## Longitudinal speed of sound, elastic constant C12 and Debye temperature across crystals that contain lead

The table lists the longitudinal speed of sound, elastic constant C12 and Debye temperature of 15 crystals that contain lead, all calculated with PET-OMat-S in UPET 0.3.1.

```
crystal,structure,longitudinal speed of sound (km/s),C12 (GPa),elastic Debye temperature (K)
Si3Pb3N8,R3,5.16,79.98,359.3
Si4PbC5,P3m1,8.03,73.57,710.0
ZnNi4Pb,P-6m2,4.08,156.87,230.3
Ti4AlPbC2,P-6m2,6.30,71.32,510.1
Si5PbN8,I-4,8.52,153.69,706.7
NiMoPb2O6,Fm-3m,5.00,107.42,366.4
Si9Pb,R3m,6.20,39.90,423.4
Mg2Pb,antifluorite,3.39,19.21,218.4
Si9Pb,I-4,6.45,42.56,449.7
CoWPb2O6,Fm-3m,4.62,116.17,318.1
LaNi2PbS6,Fm-3m,4.21,67.53,182.0
GdYPt2Pb2,R3m,2.96,68.72,129.1
ZnPbS2,P4/mmm,3.83,47.11,252.5
ZrGe5Pb4,I-4,2.67,38.29,95.2
ThCoPb,P-62m,3.53,77.71,209.2
```

- Crystals with a higher longitudinal speed of sound mostly have a higher Debye temperature as well.
- Compare LaNi2PbS6 and Mg2Pb: the longitudinal speed of sound is 4.21 km/s for LaNi2PbS6 and 3.39 km/s for Mg2Pb, while the Debye temperature is 182.0 K and 218.4 K. Against the tendency, the Debye temperature of LaNi2PbS6 is lower.
- Si4PbC5 reaches the highest Debye temperature in the table (710.0 K), while ZrGe5Pb4 has the lowest (95.2 K).
- Among the 5 crystals that contain silicon, the Debye temperature averages 529.8 K. Outside this group the average is 251.1 K.